For 12 crystals of space group Pmc2_1 I calculated the longitudinal speed of sound, transverse speed of sound and shear modulus with PET-OMat-S, using UPET 0.3.1. The results are in the table.

\begin{tabular}{lrrr}
\hline
crystal & longitudinal speed of sound (km/s) & transverse speed of sound (km/s) & shear modulus (GPa) \\
\hline
MgZnSe2 & 4.3 & 2.23 & 20.12 \\
Al2CoPt & 4.9 & 2.39 & 52.34 \\
PdIrGe2 & 4.5 & 2.33 & 61.31 \\
Ta2SiGe & 4.8 & 2.37 & 67.04 \\
SiGeSn2N4 & 5.9 & 3.52 & 74.10 \\
NbPt2Si3 & 5.1 & 2.77 & 77.21 \\
TaPt2Si3 & 4.9 & 2.59 & 78.51 \\
VPt2Si3 & 5.2 & 2.82 & 79.45 \\
ScVSi2 & 7.6 & 4.48 & 82.19 \\
CoPtSi2 & 5.5 & 2.94 & 82.73 \\
VMoGe4 & 5.8 & 3.42 & 89.51 \\
VCo2WSi2 & 6.6 & 3.69 & 124.76 \\
\hline
\end{tabular}

On the whole, the shear modulus is higher where the transverse speed of sound is higher. An exception is SiGeSn2N4: its transverse speed of sound is higher than that of VPt2Si3 (3.52 km/s against 2.82 km/s), yet its shear modulus is lower (74.10 GPa against 79.45 GPa). Down one group, with everything else fixed, the shear modulus goes up at some steps and down at others: VPt2Si3 79.45 GPa, NbPt2Si3 77.21 GPa, TaPt2Si3 78.51 GPa. VCo2WSi2 has the highest shear modulus in the table, 124.76 GPa, and MgZnSe2 has the lowest shear modulus, 20.12 GPa.